Here are 9 crystals that contain selenium with their minimum direct gaps. The values were calculated with vdW-DF-cx, using SIESTA 5.4.2. For the crystal structures, a relaxation with another method, r2SCAN, was done first. The mean atomic mass is fixed by the formula, so it is not something the calculations produced.

```
crystal     structure  mean atomic mass (u)  minimum direct gap (eV)
Ge7Te3Se3S         Cm                 82.87                     0.45
Zn3Cd2SeS4      I-4m2                 62.82                     1.38
ZnCd2SeS2       I-4m2                 72.22                     1.11
NaLuSeS        I4_1md                 77.25                     1.83
Pb7Te3Se3S         Cm                150.16                     0.59
Mg2Zn3SeS4      I-4m2                 45.20                     2.53
Na2SeO4          Fddd                 26.99                     3.62
Sc2PbB2Se7        R32                 72.63                     1.95
MgZnSeS           R3m                 50.18                     2.13
```

Na2SeO4 has the largest minimum direct gap in the table, at 3.62 eV. The smallest minimum direct gap belongs to Ge7Te3Se3S, at 0.45 eV. There is a tendency for a higher mean atomic mass to go with a smaller minimum direct gap. It is a tendency, not a strict rule. The tendency does not hold for NaLuSeS and ZnCd2SeS2. Although NaLuSeS has a higher mean atomic mass (77.25 u against 72.22 u), its minimum direct gap (1.83 eV) is larger than that of ZnCd2SeS2 (1.11 eV).